### Effective electron mass, band gap and volume per atom of crystals of space group Pmmm

The table below gathers 7 crystals of space group Pmmm and gives their effective electron mass, band gap and volume per atom, all calculated with PBE in VASP 6.6.1.

| crystal | electron mass (mₑ) | band gap (eV) | volume per atom (Å³) |
|---|---|---|---|
| ZrGeO4 | 0.26 | 0.8 | 11.61 |
| BaSrZrPbO6 | 0.29 | 1.4 | 15.36 |
| NaLi3H4 | 0.38 | 3.3 | 9.63 |
| Ba2Hf2SO5 | 0.43 | 2.2 | 16.71 |
| CsPbIF2 | 0.48 | 2.9 | 32.35 |
| CsPbIBr2 | 0.55 | 2.4 | 46.22 |
| CsPbICl2 | 0.67 | 2.7 | 42.58 |

Broadly speaking, a larger volume per atom goes hand in hand with a larger effective electron mass in this table. Not every crystal follows suit. Although ZrGeO4 exceeds NaLi3H4 in volume per atom, with 11.61 Å³ against 9.63 Å³, its effective electron mass of 0.26 mₑ is smaller than that of NaLi3H4, which is 0.38 mₑ. In the series CsPbIF2 0.48 mₑ, CsPbICl2 0.67 mₑ, CsPbIBr2 0.55 mₑ, one element moves down its group, but the effective electron mass does not follow a single direction. The volumes from PBE are generally slightly larger than measured values, and the densities slightly smaller as a result. These calculations say nothing about whether each crystal can be made in practice, and a few of them have so far existed only on paper.